# Band gap and formation energy of crystals that contain hafnium

The values of band gap and formation energy below were calculated, not measured. They cover 10 crystals that contain hafnium and were obtained with rVV10 in Quantum ESPRESSO.

```
crystal        structure  band gap (eV)  formation energy (eV/atom)
HfPtSi      half-Heusler          1.214                      -0.903
MgHfAs2            I-42d          1.185                      -0.494
Hf3SnS8            P-3m1          0.922                      -1.415
ZrHf3S8            P-3m1          0.873                      -1.718
Hf3TiS8            P-3m1          0.424                      -1.637
Hf3MoS8            P-3m1          0.000                      -1.421
Hf3Te2Se4           P3m1          0.000                      -1.105
Hf2Cd             I4/mmm          0.000                      -0.076
Hf2HC               R-3m          0.000                      -0.632
ZrHfTe2Se2          P2/m          0.000                      -1.035
```

The formation energy and the band gap show no clear relation in this table. The formation energy hardly separates Hf3SnS8 (-1.415 eV/atom) from Hf3MoS8 (-1.421 eV/atom). The band gap does, at 0.922 eV and 0.000 eV.